### Crystals that contain nitrogen and their calculated longitudinal speed of sound, elastic constant C11, shear modulus and elastic constant C33

This table contains the longitudinal speed of sound, elastic constant C11, shear modulus and elastic constant C33 of 11 crystals that contain nitrogen. All values were obtained from calculations with PET-OMat-S in UPET 0.3.1.

| crystal | longitudinal speed of sound (km/s) | C11 (GPa) | shear modulus (GPa) | C33 (GPa) |
|---|---|---|---|---|
| Ti2VC2N (I4mm) | 9.7 | 506.2 | 177 | 509.77 |
| Ga3B2N5 (I-4m2) | 8.7 | 433.1 | 140 | 414.86 |
| HfTiV2C2N2 (P4/mmm) | 8.0 | 468.4 | 178 | 634.96 |
| Al2Ga2InN5 (R3m) | 7.5 | 307.4 | 95 | 366.92 |
| ZnGeN2 (I-42d) | 7.0 | 238.6 | 95 | 229.35 |
| Hf3Si3N8 (R3) | 6.0 | 231.7 | 79 | 377.18 |
| NaTiNCl (R3m) | 6.0 | 146.5 | 38 | 118.92 |
| Hf4CN2 (I-4m2) | 5.5 | 415.5 | 132 | 430.61 |
| AlGa6As4N3 (R3m) | 5.0 | 121.1 | 39 | 181.69 |
| Sr3AlN3 (P6_3/m) | 5.0 | 93.7 | 34 | 112.42 |
| InBSbN (R3m) | 4.8 | 158.0 | 43 | 182.30 |

Crystals with a higher shear modulus tend to have a higher elastic constant C33 as well, although the relation is not strict. ZnGeN2 departs from this tendency: its shear modulus is higher than that of Hf3Si3N8 (95 GPa against 79 GPa), yet its elastic constant C33 is lower (229.35 GPa against 377.18 GPa). Separating the 3 crystals that contain carbon from the remainder gives mean values of the elastic constant C33 of 525.11 GPa and 247.96 GPa, respectively.